Computed maximum atomic spin moment, change in volume per atom and gap between filled and empty levels of point defects in crystals that contain silicon

We calculated the maximum atomic spin moment, change in volume per atom and gap between filled and empty levels of 8 point defects in crystals that contain silicon. The method was HSE06, and the program was the unnamed code. The results fill the table below.

```
crystal  crystal structure                      defect  max. spin moment of an atom (μB)  change in volume (%)  gap between filled and empty levels (eV)
BaSi2                 Pnma  Na-doped, cell of 24 atoms                              0.16                  0.99                                      0.35
Si2N2O              Cmc2_1                    8.33% Sb                              0.30                  1.88                                      1.97
SiC                 P6_3mc   W-doped, cell of 32 atoms                              0.94                  2.55                                      0.78
SiO2              P4_12_12   H-doped, cell of 48 atoms                              0.14                  2.87                                      2.86
SiN2                  Pa-3   W-doped, cell of 48 atoms                              1.09                  2.91                                      1.72
MgSiN2              Pna2_1                    12.5% Sb                              0.21                  3.57                                      1.19
SiS2                 I-42d  Sb-doped, cell of 24 atoms                              0.13                  5.37                                      0.63
MgSiO3                C2/c                      25% Sb                              0.20                  6.94                                      1.27
```

In this set, the gap between filled and empty levels does not track the maximum atomic spin moment. The two seem unrelated.